Crystals of space group P-6m2: calculated mean nearest-neighbour distance and formation energy

Here we look at 14 crystals of space group P-6m2. Their mean nearest-neighbour distance and formation energy, given in the table, come from calculations with PET-OMat-S carried out in UPET 0.3.1.

| crystal | mean nearest-neighbour distance (Å) | formation energy (eV/atom) |
|---|---|---|
| Co4SiGe | 2.33 | -0.22 |
| Cr2Co2SiGe | 2.36 | -0.22 |
| V2CN | 1.98 | -0.76 |
| Zr2HfN3 | 2.28 | -1.77 |
| RuWCN | 2.15 | 0.31 |
| Ti6GaPb | 2.89 | -0.17 |
| Hf2TaN3 | 2.26 | -1.37 |
| La2Cu2I | 2.93 | -0.65 |
| RuBC | 1.92 | 0.53 |
| Co5Pd3 | 2.52 | 0.07 |
| Nb2VN3 | 2.17 | -1.12 |
| NiCu2Sn | 2.44 | 0.27 |
| Ru9Re | 2.66 | -0.01 |
| Al6CoAg | 2.50 | -0.06 |

Of all the crystals in the table, La2Cu2I has the largest mean nearest-neighbour distance, 2.93 Å, and RuBC the smallest, 1.92 Å. Sorting the crystals by formation energy leaves the mean nearest-neighbour distance scattered, so within this table the two are not clearly related.